Distance to the site's neighbours and change in volume per atom in point defects in crystals that contain manganese

The table lists the distance to the site's neighbours and change in volume per atom of 9 point defects in crystals that contain manganese, calculated with SevenNet-l3i5 in SevenNet 0.13.0.

| crystal | crystal structure | defect | mean distance to neighbours (Å) | change in volume (%) |
|---|---|---|---|---|
| MnN | zinc blende | Co-doped, cell of 32 atoms | 1.80 | -0.9 |
| Ti3MnO8 | P6_3mc | Sn-doped, cell of 24 atoms | 2.09 | 2.6 |
| Mn2AlB2 | Cmmm | Cu-doped, cell of 25 atoms | 2.21 | 0.7 |
| MnNi3 | Cu3Au type | Cr-doped, cell of 32 atoms | 2.50 | -0.4 |
| MnAlFe2 | Heusler | W-doped, cell of 32 atoms | 2.51 | 0.5 |
| Mn3Ge | P6_3/mmc | 16.7% Ga | 2.59 | -0.2 |
| MnS | R-3m | Se-doped, cell of 28 atoms | 2.67 | 1.5 |
| MnCoPd3Pt3 | P-4m2 | 16.7% Cu | 2.72 | -1.4 |
| MnAu2 | I4/mmm | Ag-doped, cell of 27 atoms | 2.89 | 0.2 |

The change in volume per atom does not vary in any consistent way with the distance to the site's neighbours among these crystals. The change in volume per atom ranges from -1.4 % for MnCoPd3Pt3 with 16.7% Cu to 2.6 % for Sn-doped Ti3MnO8.